**Calculated outward shift of the neighbours and maximum shift of a host atom of point defects in crystals that contain antimony**

This table summarises the outward shift of the neighbours and maximum shift of a host atom of 14 point defects in crystals that contain antimony. Each value comes from a PBE calculation run in VASP 6.6.1.

```
crystal       crystal structure                                                defect  mean outward shift of neighbours (Å)  max. shift of a host atom (Å)
AlGaIn2Sb4                  R3m            In vacancy (site 1 of 2), cell of 31 atoms                                  −0.4                           0.40
Al2Ga2Sb2AsP                 Pm  Al vacancy (next to 1 As and 3 Sb), cell of 31 atoms                                  −0.4                           0.50
Al4SbAs3                  P-43m                          Sb vacancy, cell of 31 atoms                                  −0.3                           0.34
LaBeSbO                  P4/nmm                   Be-on-Sb antisite, cell of 32 atoms                                  −0.3                           0.32
GaIn2Sb3                   P3m1           Sb vacancy (next to 4 In), cell of 23 atoms                                  −0.2                           0.91
InAu2SnSb2                  R3m           Sb vacancy (10-fold site), cell of 23 atoms                                  −0.1                           0.20
CoSb3                      Im-3                   Co-on-Sb antisite, cell of 32 atoms                                  −0.1                           0.30
InBi2SbTe6                    –     Te vacancy (site 6 of 6), sheet, cell of 19 atoms                                   0.0                           0.18
AuSb2                      Pa-3                   Au-on-Sb antisite, cell of 24 atoms                                   0.0                           0.25
Li4VSbO6                     C2             O vacancy (site 2 of 3), cell of 35 atoms                                   0.1                           0.31
KNaNbSbO6                 F-43m                   Na-on-Nb antisite, cell of 40 atoms                                   0.1                           0.32
Ga3SbAs2                   Imm2                   Sb-on-As antisite, cell of 30 atoms                                   0.1                           0.14
In5SbAs4                    I-4                   Sb-on-As antisite, cell of 30 atoms                                   0.1                           0.14
Ga2In4SbAs5                P3m1    Sb-on-Ga antisite (next to 4 As), cell of 36 atoms                                   0.2                           0.29
```

Sorting the table by maximum shift of a host atom shows the outward shift of the neighbours generally decreasing, with some exceptions. For the Na-on-Nb antisite in KNaNbSbO6 and the Sb vacancy in InAu2SnSb2 the pattern is reversed: the Na-on-Nb antisite in KNaNbSbO6 has the larger maximum shift of a host atom (0.32 Å vs 0.20 Å) but the larger outward shift of the neighbours (0.1 Å vs −0.1 Å). For the 5 entries that contain gallium, the mean maximum shift of a host atom comes to 0.45 Å. For all other entries it is 0.26 Å.